We calculated the gap between filled and empty levels and maximum atomic spin moment of 9 point defects in crystals that contain oxygen with r2SCAN+D3(BJ), using GPAW. The values are collected below. The geometries used here were relaxed with PBE in a separate step.

```
crystal     crystal structure                                          defect  gap between filled and empty levels (eV)  max. spin moment of an atom (μB)
Zn2SiO4                 I-42d                      Sb-doped, cell of 28 atoms                                     0.146                              0.28
Zn2Al3GaO8               R-3m             Zn-on-Al antisite, cell of 28 atoms                                     0.000                              0.12
MgZn2CdO4                P3m1       O vacancy (site 3 of 8), cell of 47 atoms                                     0.073                              0.00
AlGaO3                    R3c                    Al vacancy, cell of 39 atoms                                     0.000                              0.33
MgZnGe2O6                  R3                                          25% Ga                                     0.000                              0.11
SiO2                       C2                      Ga-doped, cell of 24 atoms                                     0.158                              0.18
SiGe3O8                  P2/m                                         12.5% N                                     1.397                              0.32
SnSiO4                   Cmmm  12.5% N, +3% biaxial strain in the (010) plane                                     1.704                              0.34
CsLiSO4                  P6_3                     S vacancy, cell of 27 atoms                                     2.003                              0.99
```

Sorting by maximum atomic spin moment roughly sorts by gap between filled and empty levels too: a larger maximum atomic spin moment mostly goes with a larger gap between filled and empty levels. The Al vacancy in AlGaO3 goes against this tendency. Its maximum atomic spin moment is larger than that of Ga-doped SiO2 (0.33 μB against 0.18 μB), yet its gap between filled and empty levels is smaller (0.000 eV against 0.158 eV). Among the 4 crystals that contain zinc, the gap between filled and empty levels averages 0.055 eV. The other crystals average 1.052 eV.